This table brings together 8 crystals that contain zirconium and reports their elastic constant C11, transverse speed of sound and bulk modulus, which we compute with r2SCAN in GPAW.

```
crystal     structure  C11 (GPa)  transverse speed of sound (km/s)  bulk modulus (GPa)
ZrZn3      Cu3Au type      138.5                             2.601                 106
ZrAlCu2       Heusler      189.4                             2.808                 141
ZrAl           P4/mmm      170.8                             3.445                 110
ZrZn        CsCl type      154.0                             2.723                 115
ZrCoP    half-Heusler      319.1                             3.735                 179
ZrZn2     cubic Laves      193.6                             2.871                 113
ZrC         rock salt      477.2                             5.130                 231
ZrRu        CsCl type      360.1                             3.071                 192
```

At the top of the range in elastic constant C11 stands ZrC with 477.2 GPa. At the bottom stands ZrZn3 with 138.5 GPa. A higher elastic constant C11 usually goes with a higher bulk modulus, although the trend is not strict. One exception involves ZrAl and ZrZn. Although ZrAl has the higher elastic constant C11, with 170.8 GPa against 154.0 GPa, its bulk modulus of 110 GPa is lower than that of ZrZn, 115 GPa. A mean elastic constant C11 of 162.0 GPa characterizes the 3 crystals that contain zinc, while the remaining crystals average 303.3 GPa.